Results for crystals that contain platinum: transverse speed of sound, elastic constant C13, mean nearest-neighbour distance and bulk modulus

The following table presents the transverse speed of sound, elastic constant C13, mean nearest-neighbour distance and bulk modulus of 10 crystals that contain platinum, as calculated with SevenNet-l3i5 using SevenNet.

```
crystal    structure  transverse speed of sound (km/s)  C13 (GPa)  mean nearest-neighbour distance (Å)  bulk modulus (GPa)
Zr2CuPt       P4/mmm                              1.64     122.84                                 2.85              131.01
LaPt2Si2      I4/mmm                              1.85     120.11                                 2.64              131.77
CoPt2Si6       P-3m1                              1.62     130.17                                 2.36              145.70
Mn2CoPt       P4/mmm                              2.43     159.46                                 2.57              177.59
Co6NiPt        P-6m2                              2.53      94.93                                 2.50              186.16
AuPt            R-3m                              1.43     151.03                                 2.86              190.82
Fe2Pd3Pt3       P4mm                              2.21     182.58                                 2.72              220.07
Cu2PtIr          R3m                              2.15     127.57                                 2.62              222.36
Co2NiPt       P4/mmm                              2.75     176.14                                 2.53              226.11
CoCuPt          P3m1                              2.24     188.78                                 2.54              259.46
```

Crystals with a higher bulk modulus generally have a higher elastic constant C13 as well, although the relation is not strict. Cu2PtIr and Mn2CoPt do not follow the tendency. The bulk modulus is 222.36 GPa for Cu2PtIr and 177.59 GPa for Mn2CoPt, so higher for Cu2PtIr, while the elastic constant C13 of Cu2PtIr (127.57 GPa) is lower than that of Mn2CoPt (159.46 GPa).

The values of the bulk modulus span the interval between 131.01 GPa, found for Zr2CuPt, and 259.46 GPa, found for CoCuPt. With bulk moduli of 220.07 GPa and 222.36 GPa, Fe2Pd3Pt3 and Cu2PtIr are nearly alike in this respect. Their elastic constants C13, however, are 182.58 GPa and 127.57 GPa respectively.